Young's modulus, mean nearest-neighbour distance and bulk modulus of crystals that contain zirconium

Calculations with PET-OMAD-S, performed in UPET, provide the Young's modulus, mean nearest-neighbour distance and bulk modulus of the 9 crystals that contain zirconium tabulated below.

```
crystal           Young's modulus (GPa)  mean nearest-neighbour distance (Å)  bulk modulus (GPa)
ZrNbN2 (C2/m)                    358.39                                 2.21              262.40
ZrHf2CN2 (C2/m)                  389.22                                 2.25              241.34
ScZrBC2 (Cmcm)                   222.03                                 1.79              165.41
ZrTaSi2 (Pmc2_1)                 245.83                                 2.54              162.91
ZrHfAu4 (C2/m)                   107.26                                 2.87              158.15
Zr3PC (R3c)                      178.55                                 2.34              146.81
ZrHf5 (P-6m2)                    118.10                                 2.91              101.45
CaZrPd2Pb (Cmmm)                  85.16                                 2.81               84.53
MgZr (CsCl type)                  76.72                                 3.02               69.40
```

Among the entries, MgZr has the largest mean nearest-neighbour distance, at 3.02 Å, and ScZrBC2 has the smallest mean nearest-neighbour distance, at 1.79 Å. The data suggest an inverse link between mean nearest-neighbour distance and bulk modulus, in the sense that a lower bulk modulus is mostly found together with a larger mean nearest-neighbour distance. Against this tendency, ZrNbN2 has a larger mean nearest-neighbour distance than ScZrBC2 (2.21 Å and 1.79 Å) but a higher bulk modulus (262.40 GPa and 165.41 GPa).